Using VASP 6.6.1 at the LAK level, we calculated the densities of states near the Fermi level of 15 crystals of space group Pm-3n. The table summarizes the results. All structures had been relaxed with PBEsol prior to these calculations. Mean atomic masses follow from the composition and are not outputs of the calculations.

| crystal | mean atomic mass (u) | DOS within 0.2 eV of the Fermi level (states/eV per atom) |
|---|---|---|
| V3Au | 87 | 1.431 |
| Nb3In | 98 | 1.383 |
| V3Si | 45 | 1.344 |
| V3Ge | 56 | 1.231 |
| Nb3Pb | 121 | 1.219 |
| V3Sn | 68 | 1.140 |
| Ti3Pt | 85 | 1.135 |
| Cr3Ge | 57 | 0.694 |
| Cr3Ga | 56 | 0.637 |
| V3Rh | 64 | 0.632 |
| Cr3Si | 46 | 0.624 |
| Nb3Rh | 95 | 0.557 |
| V3Ir | 86 | 0.527 |
| VGa3 | 65 | 0.519 |
| Mo3Si | 79 | 0.447 |

Across these crystals, the mean atomic mass does not follow the density of states near the Fermi level in any evident way. At the extremes of density of states near the Fermi level lie V3Au, with 1.431 states/eV per atom, and Mo3Si, with 0.447 states/eV per atom.